# Band gaps of crystals that contain aluminium

The band gaps of 8 crystals that contain aluminium were calculated with optB88-vdW in CP2K, and the results are collected in the following table. All values refer to crystal structures that had been relaxed with PBEsol in an earlier step. The mean atomic mass is not a result of the calculations but follows directly from the chemical formula.

| crystal | structure | mean atomic mass (u) | band gap (eV) |
|---|---|---|---|
| Al2GaInBP5 | R3m | 40.4 | 0.157 |
| Al2GaInBAs5 | R3m | 62.4 | 0.000 |
| BaSr2Al3Si3H3 | R3 | 40.1 | 0.781 |
| ScAlN2 | R3m | 25.0 | 3.092 |
| Al5InP6 | P31m | 36.3 | 2.039 |
| Nb6AlBi | Pm-3 | 99.2 | 0.000 |
| TiAl4Mo | Amm2 | 42.0 | 0.000 |
| Al2GaInBN5 | R3m | 31.9 | 1.140 |

Band gap and mean atomic mass are negatively correlated in this set: crystals whose band gap is larger mostly have a lower mean atomic mass. One exception concerns Al5InP6 and Al2GaInBN5. The band gap is larger for Al5InP6 (2.039 eV) than for Al2GaInBN5 (1.140 eV), whereas the mean atomic mass is higher for Al5InP6 (36.3 u) than for Al2GaInBN5 (31.9 u). For Al2GaInBN5 1.140 eV, Al2GaInBP5 0.157 eV, Al2GaInBAs5 0.000 eV, where only one element changes down a group, each step brings a drop in the band gap.